### Single layers: band gap and mean nearest-neighbour distance

Below are 16 single layers with their band gap and mean nearest-neighbour distance. All values are calculated: PBEsol+D3(BJ), run in VASP 6.6.1.

```
crystal     band gap (eV)  mean nearest-neighbour distance (Å)
BiSbTe2Se            0.84                                 2.94
Bi2Se3               0.92                                 2.87
GeSnBi4Se8           0.00                                 2.80
CaCl2                5.73                                 2.71
Rb2O                 0.39                                 2.71
SnS2                 1.53                                 2.56
AlInSe2              1.56                                 2.54
AlGaIn2Se4           1.57                                 2.54
GaTe                 1.54                                 2.52
GeSeS                0.00                                 2.46
GaSe                 2.14                                 2.43
Ga2AgSbS5            0.00                                 2.37
SiS2                 1.28                                 2.29
Na2O                 0.97                                 2.28
Ag2O                 0.00                                 2.27
Al2CuS4              0.00                                 2.24
```

In this table the mean nearest-neighbour distance does not follow the band gap in any clear way.